The table gives distance to the site's neighbours and change in volume per atom for 8 point defects in crystals that contain indium, calculated with MACE-MPA-0 in MACE 0.3.16.

\begin{tabular}{lrrrr}
\hline
crystal & crystal structure & defect & mean distance to neighbours (Å) & change in volume (\%) \\
\hline
GaInCu2O4 & P-3m1 & Sn-doped, cell of 32 atoms & 2.144 & 1.948 \\
In4Te3 & R-3m & 8.33\% Cl & 3.231 & 0.932 \\
GaIn3As2P2 & P-4m2 & Ge-doped, cell of 32 atoms & 2.557 & 0.526 \\
Y3InC & Pm-3m & 12.5\% N & 2.442 & -0.486 \\
GaInO3 & P6\_3/mmc & S-doped, cell of 30 atoms & 2.398 & 3.770 \\
Sc5In2N7 & C2/m & S-doped, cell of 28 atoms & 2.454 & 3.525 \\
Sc2Al3InN6 & P31m & Ge-doped, cell of 36 atoms & 2.403 & 5.104 \\
YAl3In2N6 & P3m1 & O-doped, cell of 48 atoms & 2.294 & 0.136 \\
\hline
\end{tabular}

Across these crystals, change in volume per atom and distance to the site's neighbours appear unrelated. The largest change in volume per atom is that of Ge-doped Sc2Al3InN6, at 5.104 %, and the smallest is that of Y3InC with 12.5% N, at −0.486 %.